These are my PBE results from FLEUR for 10 crystals with the fcc structure, listing the Fermi velocity and density of states near the Fermi level of each. Before these calculations, the geometries had already been relaxed with r2SCAN.

\begin{tabular}{lrr}
\hline
crystal & mean Fermi velocity (×10⁵ m/s) & DOS within 0.2 eV of the Fermi level (states/eV per atom) \\
\hline
Al & 14.882 & 0.4 \\
Au & 13.273 & 0.3 \\
Ir & 7.723 & 0.9 \\
Ru & 6.846 & 1.1 \\
Rh & 6.063 & 1.3 \\
Cs & 5.629 & 1.2 \\
Zr & 4.765 & 1.5 \\
Co & 3.733 & 1.2 \\
Ni & 2.880 & 1.6 \\
Pd & 2.832 & 2.2 \\
\hline
\end{tabular}

In general, the density of states near the Fermi level goes down as the Fermi velocity goes up. Where the Fermi velocity is higher, the density of states near the Fermi level tends to be lower. One case that doesn't fit is Rh compared with Co. The Fermi velocity of Rh is 6.063 ×10⁵ m/s and that of Co is 3.733 ×10⁵ m/s, but the density of states near the Fermi level of Rh (1.3 states/eV per atom) is higher than the 1.2 states/eV per atom of Co. Of all the entries, Pd comes out with the highest density of states near the Fermi level (2.2 states/eV per atom), while the lowest density of states near the Fermi level belongs to Au (0.3 states/eV per atom).